### Table of maximum atomic spin moment and density of states near the Fermi level for films with (110) faces

Using SIESTA with LDA, I obtained maximum atomic spin moment and density of states near the Fermi level for 9 films with (110) faces. These are listed in the table. Before these calculations, I had relaxed the crystal structures with PBEsol.

| crystal | crystal structure | film | max. spin moment of an atom (μB) | DOS within 0.2 eV of the Fermi level (states/eV per atom) |
|---|---|---|---|---|
| FeNiB(110) | Fmmm | 5.3 Å | 2.81 | 0.82 |
| MnFeNiPd(110) | Pmm2 | 6.4 Å | 3.79 | 0.92 |
| Fe2CoNi(110) | Pmmm | 8.1 Å | 2.71 | 1.16 |
| AlFe(110) | CsCl type | 10.3 Å | 1.74 | 1.00 |
| Fe2Ni(110) | Cmme | 4.6 Å | 2.80 | 1.30 |
| FeCo(110) | CsCl type | 15.8 Å | 2.81 | 0.75 |
| NiCu3Ru(110) | I4mm | 7.1 Å | 0.87 | 1.17 |
| MnAlNi2(110) | Heusler | 8.1 Å | 3.69 | 0.65 |
| CoNiSi2(110) | Pmm2 | 6.5 Å | 0.00 | 0.60 |

The largest value of density of states near the Fermi level in this set, 1.30 states/eV per atom, is that of Fe2Ni(110). The smallest, 0.60 states/eV per atom, is that of CoNiSi2(110). I see no clear relation between the density of states near the Fermi level and the maximum atomic spin moment in this table. A pair with similar density of states near the Fermi level but distinct maximum atomic spin moment is Fe2CoNi(110) (1.16 states/eV per atom, 2.71 μB) and NiCu3Ru(110) (1.17 states/eV per atom, 0.87 μB).